## Volume per atom and minimum direct gap of crystals of two elements

Calculations with vdW-DF-cx, performed in SIESTA, provide the volume per atom and minimum direct gap of the 10 crystals of two elements tabulated below.

```
crystal    structure  volume per atom (Å³)  minimum direct gap (eV)
Nb2O5         I4/mmm                18.960                      0.9
GaP         wurtzite                20.774                      1.3
Si3Ge          P-4m2                21.302                      0.7
SiGe            Pmma                21.951                      0.6
SiGe            P3m1                22.071                      0.7
WTe2             R3m                25.497                      1.1
ZrCl4           P2/c                27.202                      3.5
Se2C            Pnma                30.879                      2.4
LiI         wurtzite                33.730                      4.5
BaS      zinc blende                42.589                      3.6
```

The data suggest that volume per atom and minimum direct gap are linked, in the sense that a larger minimum direct gap is mostly found together with a larger volume per atom. A counterexample is provided by SiGe (Pmma) and Nb2O5. The former has the larger volume per atom, 21.951 Å³ as opposed to 18.960 Å³, but the smaller minimum direct gap, 0.6 eV as opposed to 0.9 eV. Of all crystals listed, BaS shows the largest volume per atom (42.589 Å³). At the other end of the range stands Nb2O5, with 18.960 Å³.